### Electron affinity, minimum direct gap and ionisation energy in films that contain nitrogen, computed values

Below are electron affinity, minimum direct gap and ionisation energy for 10 films that contain nitrogen. All numbers come from LAK calculations run in VASP. Relaxation of the structures was done separately, with PBE, before the runs listed here.

```
crystal	crystal structure	film	electron affinity (eV)	minimum direct gap (eV)	ionisation energy (eV)
MgSiN2(010)	Pna2_1	6.5 Å	2.5	3.464	5.655
AlN(10-10)	wurtzite	13.5 Å	2.7	3.276	5.862
Y2Si3N4O3(100)	P-42_1m	3.8 Å	2.3	3.065	5.278
GaN(110)	zinc blende	8.0 Å	4.1	1.978	5.989
Si3N4(0001)	P6_3/m	4.4 Å	4.4	1.765	6.015
B2PN(11-20)	R3m	8.7 Å	4.3	1.563	5.068
Sc3Al2N5(001)	–	11 Å, Al at the surface	4.7	0.916	5.531
In2PN(11-20)	P3m1	5.8 Å	4.6	0.894	5.427
InN(11-20)	wurtzite	7.1 Å	4.8	0.858	5.585
ScN(001)	rock salt	11.3 Å	3.2	0.590	3.835
```

Of all entries, MgSiN2(010) has the largest minimum direct gap (3.464 eV) and ScN(001) the smallest (0.590 eV). Crystals with a larger electron affinity mostly have a smaller minimum direct gap, though not in every case. Compare Si3N4(0001) with ScN(001). The electron affinity of Si3N4(0001) is 4.4 eV, that of ScN(001) 3.2 eV, and yet the minimum direct gap of Si3N4(0001) (1.765 eV) is larger than that of ScN(001) (0.590 eV). Splitting the table, the 3 crystals that contain silicon give a mean minimum direct gap of 2.765 eV, and the remaining ones 1.439 eV.